The band gap, elastic constant C13 and Poisson's ratio given here for 10 crystals that contain magnesium were obtained by calculation, using PBE as implemented in GPAW 26.7.0.

| crystal | structure | band gap (eV) | C13 (GPa) | Poisson's ratio |
|---|---|---|---|---|
| MgSnTe2 | P4/mmm | 0.000 | 11.8 | 0.248 |
| Mg4PCl5 | P-62m | 2.678 | 14.2 | 0.338 |
| MgSnSe2 | P4/mmm | 0.000 | 19.1 | 0.259 |
| CaMg2Bi2 | P-3m1 | 0.510 | 19.1 | 0.239 |
| MgSnS2 | P4/mmm | 0.000 | 22.8 | 0.259 |
| Mg2TeSe | P-6m2 | 1.173 | 26.8 | 0.305 |
| MgCd2Te3 | I-4m2 | 1.128 | 29.7 | 0.332 |
| Mg2HgTe2Se | I-4m2 | 0.792 | 31.4 | 0.336 |
| MgCd3 | P-6m2 | 0.000 | 37.3 | 0.399 |
| MgS | wurtzite | 3.382 | 40.0 | 0.344 |

In most cases, a crystal whose Poisson's ratio is higher also has an elastic constant C13 that is higher, although there are exceptions. Compare Mg4PCl5 with MgSnS2. Although Mg4PCl5 has the higher Poisson's ratio (0.338, against 0.259 for MgSnS2), its elastic constant C13 of 14.2 GPa is lower than the 22.8 GPa of MgSnS2. The Poisson's ratio ranges from 0.239 for CaMg2Bi2 to 0.399 for MgCd3. Mg4PCl5 and MgCd2Te3 have nearly the same Poisson's ratio (0.338 and 0.332), but clearly different values of the elastic constant C13: 14.2 GPa and 29.7 GPa.